Calculated elastic constant C13 and volume per atom for crystals of four elements

I ran PET-OMat-S+D3(BJ) calculations in UPET for 14 crystals of four elements, and the table collects their elastic constant C13 and volume per atom.

\begin{tabular}{lrr}
\hline
crystal & C13 (GPa) & volume per atom (Å³) \\
\hline
RbKIBr (P4/mmm) & 3.0 & 42.43 \\
Cd3HgTe3S (R3m) & 20.9 & 32.11 \\
ZnCd2Te2Se (P3m1) & 30.2 & 30.42 \\
Hg3TeSeS (P3m1) & 32.8 & 30.11 \\
GaInSeS (P-6m2) & 11.4 & 25.27 \\
ScCd2CuS4 (I-42m) & 62.9 & 22.66 \\
MgZn4Se4S (R3m) & 37.4 & 22.61 \\
Zn3HgSeS3 (R3m) & 41.5 & 21.72 \\
LuCuIN (P3m1) & 44.0 & 19.38 \\
Be3HgSeS3 (P3m1) & 44.0 & 17.13 \\
B4Sb2AsP (I-42m) & 69.5 & 15.00 \\
LaFe2BiO6 (R3) & 71.5 & 12.40 \\
Sc2GaIn2N5 (R3m) & 96.9 & 11.48 \\
ScAl2InN4 (P4/mmm) & 136.5 & 10.35 \\
\hline
\end{tabular}

Volume per atom ranges from 10.35 Å³ for ScAl2InN4 up to 42.43 Å³ for RbKIBr. I see a general tendency for a larger volume per atom to go with a lower elastic constant C13.

One exception is ZnCd2Te2Se: its volume per atom is larger than that of GaInSeS (30.42 Å³ against 25.27 Å³), yet its elastic constant C13 is higher (30.2 GPa against 11.4 GPa). Mean volume per atom: 13.74 Å³ for the 3 crystals that contain nitrogen, 24.71 Å³ for all others.